Bulk modulus, elastic constant C11 and maximum zone-centre phonon frequency without LO shift computed for crystals that contain arsenic

This section treats 13 crystals that contain arsenic. The table gives their bulk modulus, elastic constant C11 and maximum zone-centre phonon frequency without LO shift, each computed with SevenNet-0 in SevenNet 0.13.0.

| crystal | structure | bulk modulus (GPa) | C11 (GPa) | max. phonon at Γ, no LO shift (cm⁻¹) |
|---|---|---|---|---|
| In3TlAs4 | P3m1 | 42.2 | 61.7 | 197 |
| MnInAsSe | R3m | 47.3 | 74.1 | 200 |
| AlAs | zinc blende | 69.0 | 102.7 | 289 |
| GaIn4As2P3 | I-4m2 | 55.0 | 93.4 | 305 |
| Al2GaSb2As | P3m1 | 49.8 | 76.5 | 315 |
| ErMn2AlAs | I4mm | 86.5 | 105.3 | 340 |
| Al5As4P | I-4 | 75.4 | 117.3 | 375 |
| EuFe2AsP | I4mm | 68.2 | 150.7 | 377 |
| Al4SbAs2P | P3m1 | 65.5 | 102.9 | 411 |
| B6Sb5As | P3m1 | 118.9 | 187.0 | 585 |
| GaB3Sb2As2 | P3m1 | 94.3 | 150.7 | 603 |
| Al5GaAs2N4 | P31m | 96.0 | 146.6 | 606 |
| ZnAgAsO4 | I-4 | 46.3 | 77.4 | 770 |

The bulk modulus and the elastic constant C11 largely move together: where the bulk modulus is higher, the elastic constant C11 is usually higher too. Compare ErMn2AlAs with EuFe2AsP. The bulk modulus of ErMn2AlAs is higher (86.5 GPa against 68.2 GPa), while its elastic constant C11 is lower (105.3 GPa against 150.7 GPa). The bulk modulus spans a range from 42.2 GPa for In3TlAs4 to 118.9 GPa for B6Sb5As.